**Crystals that contain potassium, calculated band gap and mean nearest-neighbour distance**

Calculated band gap and mean nearest-neighbour distance of 14 crystals that contain potassium (PBE, GPAW).

<table>
<tr><th>crystal</th><th>structure</th><th>band gap (eV)</th><th>mean nearest-neighbour distance (Å)</th></tr>
<tr><td>RbK3SeS4</td><td>R3m</td><td>1.357</td><td>2.78</td></tr>
<tr><td>K2FeAuH6</td><td>P4/mmm</td><td>0.000</td><td>1.93</td></tr>
<tr><td>K2PtC2</td><td>P-3m1</td><td>0.967</td><td>2.12</td></tr>
<tr><td>KCrSe2</td><td>R-3m</td><td>0.938</td><td>2.76</td></tr>
<tr><td>KLiTa2O6</td><td>R32</td><td>2.508</td><td>2.10</td></tr>
<tr><td>KNaTaNbO6</td><td>F-43m</td><td>1.852</td><td>2.16</td></tr>
<tr><td>K6BrCl5</td><td>P2/m</td><td>4.720</td><td>3.18</td></tr>
<tr><td>KYS2</td><td>R-3m</td><td>2.360</td><td>2.88</td></tr>
<tr><td>RbK2Cr2AgO8</td><td>P-3m1</td><td>2.303</td><td>1.96</td></tr>
<tr><td>KAg</td><td>P4/mmm</td><td>0.000</td><td>3.56</td></tr>
<tr><td>K2O</td><td>antifluorite</td><td>1.732</td><td>2.81</td></tr>
<tr><td>RbKCu2F6</td><td>Fm-3m</td><td>0.000</td><td>2.23</td></tr>
<tr><td>KLaNb2O6</td><td>P4/mmm</td><td>0.000</td><td>2.18</td></tr>
<tr><td>K2NiF4</td><td>I4/mmm</td><td>1.705</td><td>2.21</td></tr>
</table>

KAg has the largest mean nearest-neighbour distance (3.56 Å), K2FeAuH6 the smallest mean nearest-neighbour distance (1.93 Å). Here the mean nearest-neighbour distance says little about the band gap. The mean nearest-neighbour distance hardly separates K2FeAuH6 (1.93 Å) from RbK2Cr2AgO8 (1.96 Å), while the band gap does, at 0.000 eV and 2.303 eV.

Band gaps calculated with PBE are usually smaller than measured ones.